Crystals that contain aluminium: Poisson's ratio and elastic constant C44

I calculated the Poisson's ratio and elastic constant C44 of 16 crystals that contain aluminium with MACE-MPA-0+D3(BJ), using MACE 0.3.16, and the values are collected in the table below.

```
crystal,structure,Poisson's ratio,C44 (GPa)
Al4In4Te2Se3S3,P3m1,0.2738,11.8
Al2GaInP4,P-4m2,0.3066,53.8
AlP,zinc blende,0.3121,63.2
Al4AsN3,P-43m,0.3605,58.3
MgZnAl4O8,F-43m,0.2867,138.2
Al4As3PO16,I-4,0.1450,17.1
Al2TeSe,R3m,0.2683,11.9
Al2CdTe4,spinel,0.3592,27.7
NbAlSi2O8,I-4m2,0.4348,8.6
GaAlP2,P-4m2,0.3028,57.5
GaAlAs2,P-4m2,0.3078,48.6
ScAlSe3,P3m1,0.2631,15.5
NbAlC2,P6_3mc,0.3553,40.8
Zn2Al3GaO8,R-3m,0.2952,78.4
AlIn7Te2Se3S3,P3m1,0.2768,9.3
AlGaS3,R32,0.3366,28.4
```

As far as I can tell, knowing the Poisson's ratio of a crystal in this set tells you little about its elastic constant C44. The spread in Poisson's ratio is set by NbAlSi2O8, at 0.4348, and Al4As3PO16, at 0.1450.